For 18 crystals of space group P-4m2, I calculated the band gaps with WC as implemented in GPAW 26.7.0. The results are collected in the following table. Prior to these calculations, the crystal structures were relaxed with PBE. Unlike the other columns, the mean atomic mass was not calculated but obtained from the formula.

```
crystal     mean atomic mass (u)  band gap (eV)
GeSn2Pb                      129           0.00
In2SbAs                      107           0.00
SiGeSn2                       85           0.00
Ge3Sn                         84           0.00
TaBiO4                        76           0.99
Zn2HgSn3P6                    73           0.00
ZrHf3O8                       63           4.02
NbBiO4                        61           0.35
Zn2SeS                        60           1.34
LuNbO4                        55           1.35
BiVO4                         54           0.00
AlInP2                        51           1.48
KLiHfN2                       51           1.73
LaNbO4                        49           1.33
Zr3HfO8                       48           4.06
ZrTiO4                        34           2.38
NbAlO4                        31           2.16
Si3GeO8                       24           4.69
```

I find a mean band gap of 3.49 eV for the 3 crystals that contain zirconium, and 1.03 eV for the rest. There is a general tendency for the mean atomic mass to be lower when the band gap is larger. The tendency does not hold for ZrHf3O8 and LaNbO4. The band gap of ZrHf3O8 is larger (4.02 eV, against 1.33 eV for LaNbO4). Its mean atomic mass is higher (63 u, against 49 u). Band gaps calculated with WC are usually smaller than measured ones.